### Computed change in volume per atom and maximum gap near the Fermi level for oxygen-doped crystals

Below are the change in volume per atom and maximum gap near the Fermi level of 13 oxygen-doped crystals, obtained from PBEsol calculations in the unnamed plane-wave code.

| crystal | crystal structure | defect | change in volume (%) | max. gap near the Fermi level (eV) |
|---|---|---|---|---|
| NiF2 | rutile | O-doped, −0.8% biaxial strain in the (001) plane, cell of 24 atoms | -0.72 | 0.4 |
| B3PC6N2 | P1 | O-doped, cell of 48 atoms | 0.98 | 0.7 |
| BaSi2 | Pnma | O-doped, cell of 24 atoms | -0.84 | 0.6 |
| GaN | I-4m2 | O-doped, −2.4% biaxial strain in the (001) plane, cell of 32 atoms | 0.84 | 1.5 |
| YAl3In2N6 | P3m1 | O-doped, cell of 48 atoms | -0.35 | 0.9 |
| KHF2 | I4/mcm | O-doped, cell of 32 atoms | 0.65 | 5.2 |
| Si5PbN8 | R-3m | O-doped, cell of 28 atoms | 13.69 | 0.5 |
| ScInN2 | C2/m | O-doped, cell of 32 atoms | 0.12 | 1.5 |
| AlN | wurtzite | O-doped, +2.4% biaxial strain in the (0001) plane, cell of 48 atoms | 0.53 | 3.4 |
| Sc6InN7 | C2/m | O-doped, cell of 28 atoms | -0.27 | 0.5 |
| ScAl2GaN4 | Pm | O-doped, +3% biaxial strain in the (010) plane, cell of 32 atoms | 0.18 | 2.5 |
| Al2GaInN4 | P-42m | O-doped, cell of 32 atoms | 0.93 | 1.6 |
| HfTiN2F2 | Pm | O-doped, cell of 24 atoms | -0.86 | 1.7 |

Across the table, the maximum gap near the Fermi level varies without evident dependence on the change in volume per atom. No crystal in the table exceeds O-doped KHF2 in maximum gap near the Fermi level, at 5.2 eV, and none falls below O-doped NiF2, at 0.4 eV.